All values in the table come from SevenNet-0 calculations in SevenNet 0.13.0, and they cover the outward shift of the neighbours, maximum shift of a host atom and defect formation energy of 11 point defects in crystals that contain hafnium.

| crystal | crystal structure | defect | mean outward shift of neighbours (Å) | max. shift of a host atom (Å) | defect formation energy (eV) |
|---|---|---|---|---|---|
| Hf4Ni4Si3Ge | P-43m | Ni-on-Hf antisite (site 1 of 2), cell of 24 atoms | -0.11 | 0.11 | 2.7 |
| HfSiSn2O8 | Immm | Hf-on-Sn antisite, cell of 24 atoms | 0.00 | 0.03 | -5.5 |
| Hf2Si2PI | P4mm | I vacancy, cell of 23 atoms | 0.01 | 0.03 | 2.6 |
| ZrHfSn2O8 | Pm | Zr-on-Sn antisite (site 1 of 2), cell of 24 atoms | 0.01 | 0.09 | -5.4 |
| Zr2HfTi3N6 | Cm | N vacancy (next to 1 Hf, 3 Ti and 2 Zr), cell of 35 atoms | 0.03 | 0.09 | 3.0 |
| HfO2 | P4_2/mnm | O vacancy, cell of 23 atoms | 0.05 | 0.10 | 7.2 |
| Hf2AlPt2Sb | I-42d | Hf-on-Pt antisite, cell of 24 atoms | 0.13 | 0.32 | 4.5 |
| ZrHfGe2O8 | I-4 | Zr-on-Ge antisite (site 1 of 2), cell of 24 atoms | 0.20 | 0.21 | -4.3 |
| HfSnO4 | Cmmm | Sn vacancy, cell of 23 atoms | 0.23 | 0.54 | 10.9 |
| Zr2HfTiO8 | I-4 | Zr vacancy (4-fold site), cell of 23 atoms | 0.44 | 0.90 | 15.0 |
| MgHfTa2O8 | C2 | Ta vacancy (site 1 of 2), cell of 23 atoms | 0.47 | 0.54 | 15.7 |

- A mean maximum shift of a host atom of 0.06 Å holds for the 3 crystals that contain silicon, compared with 0.35 Å for the others.
- Broadly speaking, a crystal with a larger outward shift of the neighbours also has a larger maximum shift of a host atom, but the pattern is not strict.
- Compare the I vacancy in Hf2Si2PI with the Ni-on-Hf antisite in Hf4Ni4Si3Ge. The outward shift of the neighbours of the I vacancy in Hf2Si2PI is larger (0.01 Å against -0.11 Å), and still its maximum shift of a host atom of 0.03 Å is smaller than that of the Ni-on-Hf antisite in Hf4Ni4Si3Ge, which is 0.11 Å.

These are neutral defects. The energies assume the atoms are exchanged with the pure elements.